Calculated volume per atom, formation energy and band gap for 11 crystals that contain sulfur (HSE06, VASP). Unlike the other columns, the mean atomic mass follows from the formula alone.

```
crystal               mean atomic mass (u)  volume per atom (Å³)  formation energy (eV/atom)  band gap (eV)
CdCu2SnSe2S2 (Pc)                       73                23.107                      -0.511            1.0
Ba2SO (Cc)                              81                28.902                      -2.330            3.7
AlAgHg2S4 (I-42m)                       83                23.640                      -0.548            1.6
AlCuS2 (R-3m)                           39                18.588                      -0.864            2.5
Zn3CuS4 (P-43m)                         48                19.384                      -0.662            0.0
ZrS (P4/nmm)                            62                17.678                      -1.609            0.0
Ga2Cu2Te3S (Pc)                         85                25.156                      -0.464            1.0
ScRhS (half-Heusler)                    60                16.921                      -1.242            0.4
GaInAg2S4 (I-42m)                       66                23.142                      -0.569            1.6
MgHgS2 (P3m1)                           72                24.337                      -0.873            1.8
InCdPS (R3m)                            73                25.621                      -0.525            1.6
```

Ba2SO has the largest volume per atom, at 28.902 Å³. ScRhS has the smallest, at 16.921 Å³. There is a general tendency here for a higher mean atomic mass to go with a larger volume per atom. Compare AlAgHg2S4 with InCdPS: AlAgHg2S4 has the higher mean atomic mass (83 u against 73 u) but the smaller volume per atom (23.640 Å³ against 25.621 Å³).